The table lists the substitution energy, gap between filled and empty levels and change in volume per atom of 10 point defects in crystals that contain oxygen, calculated with PBEsol in the unnamed code.

```
crystal	crystal structure	defect	substitution energy (eV)	gap between filled and empty levels (eV)	change in volume (%)
Ta2O5	C2/c	In-doped, cell of 28 atoms	8.994	0.000	2.73
LaAlO3	R-3c	H-doped, cell of 40 atoms	6.152	0.000	-0.34
MgZn5O6	P3m1	Al-doped, cell of 36 atoms	-2.712	0.000	-0.01
Sc2Ge2O7	C2/m	Ga-doped, cell of 33 atoms	2.057	0.000	0.49
Sr2ZnMoO6	I4/m	Ta-doped, cell of 40 atoms	-1.211	0.000	0.37
MgMn4O6	P-1	Fe-doped, cell of 33 atoms	0.841	0.076	-0.38
GaInO3	P6_3/mmc	Al-doped, cell of 40 atoms	-2.878	1.601	-2.23
MgO2	Pa-3	Pb-doped, cell of 48 atoms	4.924	2.551	3.98
ScGa2InO6	R3	Al-doped, cell of 40 atoms	1.575	2.759	-1.77
SrSiO3	cubic perovskite	Ba-doped, cell of 40 atoms	1.243	2.790	1.34
```

No clear relation between the gap between filled and empty levels and the substitution energy is seen in this table.

The defects considered are neutral, and atoms are exchanged with the pure elements.